## Calculated ionisation energy and band gap of films with (001) faces

The table below lists the ionisation energy and band gap of 6 films with (001) faces, all calculated with LDA in GPAW 26.7.0. Each structure entered these calculations after a prior relaxation with r2SCAN.

| crystal | crystal structure | film | ionisation energy (eV) | band gap (eV) |
|---|---|---|---|---|
| AlAs(001) | Pa-3 | 3.5 Å | 5.809 | 1.841 |
| AgCl(001) | rock salt | 11.1 Å | 5.822 | 0.823 |
| NaHS(001) | P2_1/m | 11.6 Å | 5.457 | 2.959 |
| Cs2Se(001) | Pnma | 10.7 Å | 3.008 | 1.506 |
| TiO2(001) | P2_1/c | 10.0 Å | 8.005 | 2.596 |
| MgS(001) | rock salt | 12.9 Å | 5.868 | 2.519 |

The band gap ranges from 0.823 eV for AgCl(001) up to 2.959 eV for NaHS(001). No consistent pattern links the ionisation energy to the band gap among the crystals listed.